Values of minimum direct gaps calculated for crystals that contain indium

The 12 crystals that contain indium in the table were treated with HSE06@PBE in GPAW, and their minimum direct gaps are given as calculated. The calculations rest on structures relaxed earlier with r2SCAN+D3(BJ). The mean atomic mass is not a calculated result but follows directly from the chemical formula.

```
crystal           minimum direct gap (eV)  mean atomic mass (u)
In4SeS3 (P1)                         2.21                  79.3
GaInS2 (P3m1)                        1.83                  62.2
InB3AsN3 (Pmm2)                      1.65                  33.0
GaInSeS (P6_3mc)                     1.62                  73.9
InS (P6_3/mmc)                       1.60                  73.4
In4SeS3 (P-3m1)                      1.44                  79.3
In2SbI (P6_3mc)                      1.36                 119.6
In2SeS (P-3m1)                       1.32                  85.2
GaIn3Se3S (Cm)                       1.18                  85.4
InTe (P6_3/mmc)                      0.94                 121.2
Ga2In4TeSe5 (Cm)                     0.89                  93.4
In4TeSe2S (P3m1)                     0.84                  97.1
```

- The minimum direct gap broadly decreases as the mean atomic mass increases across the table.
- In4SeS3 (P1) is an exception: its mean atomic mass is higher than that of InS (79.3 u against 73.4 u), yet its minimum direct gap is larger (2.21 eV against 1.60 eV).
- Splitting the table into the 3 crystals that contain tellurium and the rest gives a mean minimum direct gap of 0.89 eV for the first group and 1.58 eV for the second.